## Change in volume per atom and substitution energy for point defects in crystals that contain sulfur

I calculated the change in volume per atom and substitution energy of 9 point defects in crystals that contain sulfur with rVV10, using the unnamed plane-wave code, and put the results in the table below.

| crystal | crystal structure | defect | change in volume (%) | substitution energy (eV) |
|---|---|---|---|---|
| MoS2 | P6_3/mmc | Al-doped, cell of 24 atoms | 0.908 | 2.881 |
| W2Mo2TeS7 | P3m1 | As-doped, cell of 36 atoms | 0.341 | 2.011 |
| NbS2 | P6_3/mmc | As-doped, cell of 24 atoms | −0.021 | 1.929 |
| WMoTe2S2 | P-6m2 | Re-doped, −1.6% biaxial strain in the (0001) plane, cell of 24 atoms | −0.313 | 1.670 |
| Ga3Se2S | P3m1 | As-doped, cell of 36 atoms | −0.373 | 1.436 |
| Sb2S3 | Pnma | Pd-doped, cell of 40 atoms | −0.764 | 1.139 |
| Hf2SnSe3S3 | P3m1 | Pb-doped, cell of 36 atoms | 0.878 | 1.136 |
| Sb2AsS2 | C2/m | Al-doped, cell of 30 atoms | −0.345 | 0.640 |
| W2Mo2Te5Se2S | Cm | P-doped, cell of 24 atoms | −1.376 | 0.130 |

Al-doped MoS2 has the highest substitution energy in the table at 2.881 eV, and P-doped W2Mo2Te5Se2S has the lowest substitution energy at 0.130 eV. As a rough trend, the entries with a larger change in volume per atom also have a higher substitution energy. One case that doesn't fit is Pb-doped Hf2SnSe3S3 compared with Re-doped WMoTe2S2. The change in volume per atom of Pb-doped Hf2SnSe3S3 is 0.878 % and that of Re-doped WMoTe2S2 is −0.313 %, but the substitution energy of Pb-doped Hf2SnSe3S3 (1.136 eV) is lower than the 1.670 eV of Re-doped WMoTe2S2. A further case is Al-doped Sb2AsS2 against Pd-doped Sb2S3. Although Al-doped Sb2AsS2 has the larger change in volume per atom (−0.345 % vs. −0.764 %), the substitution energy of Al-doped Sb2AsS2 is lower than that of Pd-doped Sb2S3, 0.640 eV vs. 1.139 eV. Taking only the 3 crystals that contain selenium, the average substitution energy is 0.901 eV. The remaining crystals average 1.712 eV. Each defect is neutral, and its energy assumes atoms are exchanged with the pure elements.